**Volume per atom and formation energy of crystals that contain niobium**

What follows are the calculated volume per atom and formation energy of 7 crystals that contain niobium. The method was PBEsol, and the program was VASP 6.6.1.

\begin{tabular}{lrrr}
\hline
crystal & structure & volume per atom (Å³) & formation energy (eV/atom) \\
\hline
Nb2PtW & Amm2 & 16.3 & -0.1996 \\
ZrNbSi2Ge2 & C2 & 16.0 & -0.5744 \\
ScNbC2 & R-3m & 11.5 & -0.6909 \\
Zr3Nb2WN6 & Cmmm & 11.0 & -1.3691 \\
SrCaNb2O6 & I-42m & 12.6 & -2.9396 \\
CsLaNb2O7 & P4/mmm & 15.4 & -2.9566 \\
ZrNbO4 & P-4m2 & 10.7 & -2.9908 \\
\hline
\end{tabular}

Nb2PtW has the highest formation energy in the table. The lowest belongs to ZrNbO4. Crystals with a larger volume per atom tend to have a higher formation energy as well.

Compare CsLaNb2O7 with ScNbC2. The volume per atom is 15.4 Å³ for CsLaNb2O7 and 11.5 Å³ for ScNbC2. The formation energy is -2.9566 eV/atom for CsLaNb2O7 and -0.6909 eV/atom for ScNbC2. So CsLaNb2O7 has the larger volume per atom but the lower formation energy. Among the crystals, 3 contain oxygen. Their mean formation energy is -2.9623 eV/atom, compared with -0.7085 eV/atom for the others.